**Table of work function, density of states near the Fermi level and mean nearest-neighbour distance for films with (100) faces**

This table contains calculated values of work function, density of states near the Fermi level and mean nearest-neighbour distance for 12 films with (100) faces. The calculations used r2SCAN+SOC and were carried out in the unnamed plane-wave code.

| crystal | crystal structure | film | work function (eV) | DOS within 0.2 eV of the Fermi level (states/eV per atom) | mean nearest-neighbour distance (Å) |
|---|---|---|---|---|---|
| YScSb(100) | P4/nmm | 10.7 Å | 3.55 | 1.08 | 3.064 |
| Hf2In5(100) | P4/mbm | 10.2 Å | 3.84 | 0.65 | 2.964 |
| Ag3Sn(100) | – | 7 Å, Ag at the surface | 4.39 | 0.30 | 2.935 |
| Ta4W(100) | I4/m | 10.9 Å | 4.06 | 0.99 | 2.735 |
| BaAg2Ge2(100) | I4/mmm | 9.1 Å | 3.61 | 0.42 | 2.730 |
| Zr2TaGe2(100) | P4/mbm | 10.4 Å | 3.79 | 0.75 | 2.678 |
| RuSn2(100) | I4/mcm | 9.5 Å | 4.40 | 0.73 | 2.670 |
| Zr2WSi2(100) | P4/mbm | 10.0 Å | 3.89 | 0.71 | 2.578 |
| ZnGaCuIr(100) | I-4m2 | 9.5 Å | 4.53 | 0.33 | 2.537 |
| YCu2Si2(100) | I4/mmm | 3.9 Å | 4.02 | 0.33 | 2.451 |
| Ir2SO3(100) | – | 9 Å, S at the surface | 5.56 | 0.55 | 1.999 |
| IrO2(100) | – | 9 Å, O at the surface | 6.13 | 0.61 | 1.949 |

A larger work function is mostly accompanied by a smaller mean nearest-neighbour distance. Compare Ag3Sn(100) (work function 4.39 eV, mean nearest-neighbour distance 2.935 Å) with Zr2TaGe2(100) (work function 3.79 eV, mean nearest-neighbour distance 2.678 Å). Here the crystal with the larger work function has the larger mean nearest-neighbour distance. The comparison of RuSn2(100) with YCu2Si2(100) gives a further deviation. Although the work function of RuSn2(100) is larger (4.40 eV against 4.02 eV), the mean nearest-neighbour distance of RuSn2(100) is larger (2.670 Å against 2.451 Å). The largest mean nearest-neighbour distance in the table belongs to YScSb(100) (3.064 Å), the smallest to IrO2(100) (1.949 Å).